Computed elastic constant C44, maximum zone-centre phonon frequency without LO shift and mean nearest-neighbour distance, crystals that contain silicon

UPET 0.3.1 was used with PET-OMat-S to calculate the elastic constant C44, maximum zone-centre phonon frequency without LO shift and mean nearest-neighbour distance of the 11 crystals that contain silicon tabulated below. The column giving mean atomic mass is obtained from each formula and is not an outcome of the calculations.

```
crystal,structure,C44 (GPa),mean atomic mass (u),"max. phonon at Γ, no LO shift (cm⁻¹)",mean nearest-neighbour distance (Å)
WMoSi,P3m1,27.87,103,369.96,2.62
Si6Ge5Sn,P3m1,40.40,54,460.09,2.44
Ba2EuSi6,P-3m1,47.02,66,405.82,2.69
CoPtRu2Si8,R3m,51.47,57,361.20,2.39
CoNi2RuSi8,P4mm,64.86,42,372.97,2.34
Ti2TaSiC4,P3m1,66.21,44,764.86,1.99
La2CoSiO6,P4/mmm,67.25,46,828.28,1.99
Hf4TiSi2GeO16,P-4m2,73.05,48,996.77,1.78
ZrSi5N8,I-4,129.23,25,938.69,1.77
Si4SnC5,I-4m2,181.96,29,858.24,1.93
SiC2,P3m1,186.75,17,1094.03,1.72
```

Crystals with a larger mean nearest-neighbour distance generally have a lower elastic constant C44, although the pattern is not without exceptions. Ba2EuSi6 and WMoSi go against this tendency. The mean nearest-neighbour distance of Ba2EuSi6 is larger (2.69 Å compared with 2.62 Å), but its elastic constant C44, at 47.02 GPa, is higher than the 27.87 GPa of WMoSi. Of the crystals in the table, 3 contain carbon. Their mean elastic constant C44 is 144.97 GPa, whereas the others average 62.64 GPa. Of the crystals listed, WMoSi has the lowest elastic constant C44 (27.87 GPa) and SiC2 the highest (186.75 GPa).